The formation energy, maximum atomic spin moment and degree of spin polarisation near the Fermi level of 13 crystals that contain cobalt were computed with GPAW 26.7.0, using PBE, and are shown in the following table.

| crystal | formation energy (eV/atom) | max. spin moment of an atom (μB) | degree of spin polarisation (%) |
|---|---|---|---|
| FeCo7 (P4/mmm) | 0.02 | 2.5 | 68.96 |
| CoCu2Mo (Amm2) | 0.23 | 0.6 | 20.17 |
| CoNiPd (I4mm) | 0.03 | 1.9 | 67.81 |
| CoCu (I4_1/amd) | 0.16 | 1.7 | 66.24 |
| CoCu2SiS4 (I-42m) | -0.40 | 2.1 | 68.93 |
| Co4GeAs (P-6m2) | -0.04 | 0.5 | 5.46 |
| FeCoNi2B2 (Fmm2) | -0.24 | 2.1 | 38.50 |
| Fe2Co3Pt3 (Pmmm) | -0.13 | 3.0 | 55.60 |
| ScHfCo2 (Heusler) | -0.40 | 0.8 | 52.88 |
| HfCoSi (half-Heusler) | -0.56 | 0.4 | 28.64 |
| Co3Cu5Ru2 (P-6m2) | 0.10 | 1.4 | 14.70 |
| Ti3Co3SiGe2 (P-6) | -0.65 | 0.2 | 7.32 |
| FeCoN (Pmn2_1) | 0.08 | 1.6 | 13.11 |

On the whole, a higher degree of spin polarisation near the Fermi level goes together with a larger maximum atomic spin moment in this table. The tendency does not hold for HfCoSi and FeCoN. With 28.64 % against 13.11 %, HfCoSi has the higher degree of spin polarisation near the Fermi level, but with 0.4 μB against 1.6 μB, its maximum atomic spin moment is smaller.